# Sheets that contain selenium compared by mean nearest-neighbour distance and interlayer binding energy

The table lists mean nearest-neighbour distance and interlayer binding energy for 9 sheets that contain selenium, all computed with rev-vdW-DF2 in Quantum ESPRESSO 7.5.

```
crystal,form,mean nearest-neighbour distance (Å),binding energy of the two layers (J/m²)
WSe2,"turned 180°, Se over a hollow",2.543,0.303
GeSe,"parallel, Ge over Ge",2.552,0.239
MoSe2,"turned 180°, Se over Se",2.535,0.228
MoSeS,"turned 180°, S over a hollow",2.455,0.326
GaInSe2,"turned 180°, Se over Se",2.579,0.158
In2SeS,"parallel, S over Se",2.604,0.152
HfSeS,"turned 180°, Se over S",2.588,0.196
HgGeSe2,"turned 180°, Se over a hollow",2.625,0.367
PbSe,"parallel, Pb over a hollow",2.827,0.280
```

There is no clear relation between the mean nearest-neighbour distance and the interlayer binding energy in this table.